This memo covers 14 crystals that contain carbon. Their elastic constant C11, elastic constant C44 and mean nearest-neighbour distance were calculated with VASP using LDA, and the results are tabulated below.

| crystal | structure | C11 (GPa) | C44 (GPa) | mean nearest-neighbour distance (Å) |
|---|---|---|---|---|
| Rb2PdC2 | P-3m1 | 41 | 5.2 | 2.121 |
| Na2PdC2 | P-3m1 | 52 | 9.9 | 1.923 |
| GePb2C | P-4m2 | 60 | 25.5 | 2.449 |
| HfC | zinc blende | 180 | 53.9 | 2.148 |
| ZrC | zinc blende | 187 | 51.6 | 2.173 |
| SnC | zinc blende | 220 | 123.6 | 2.165 |
| Al2CS | P3m1 | 231 | 40.8 | 2.022 |
| Ga2CS | P3m1 | 232 | 38.2 | 2.046 |
| Mg2C | antifluorite | 302 | 62.9 | 2.324 |
| TaC | P-62m | 311 | 147.2 | 2.145 |
| Si3SnC4 | P-43m | 342 | 196.0 | 1.929 |
| TaC | zinc blende | 349 | 89.5 | 2.066 |
| Be2C | antifluorite | 601 | 222.2 | 1.853 |
| Hf3TaC4 | Pm-3m | 625 | 192.5 | 2.267 |

The elastic constant C11 ranges from 41 GPa for Rb2PdC2 to 625 GPa for Hf3TaC4. On the whole, crystals with a higher elastic constant C11 also have a higher elastic constant C44. Compare Ga2CS with HfC: elastic constant C11 232 GPa against 180 GPa, elastic constant C44 38.2 GPa against 53.9 GPa. Here the higher elastic constant C11 comes with a lower elastic constant C44, contrary to the tendency. For the 3 entries that contain tantalum, the mean elastic constant C11 is 428 GPa. The remaining entries have a mean of 223 GPa.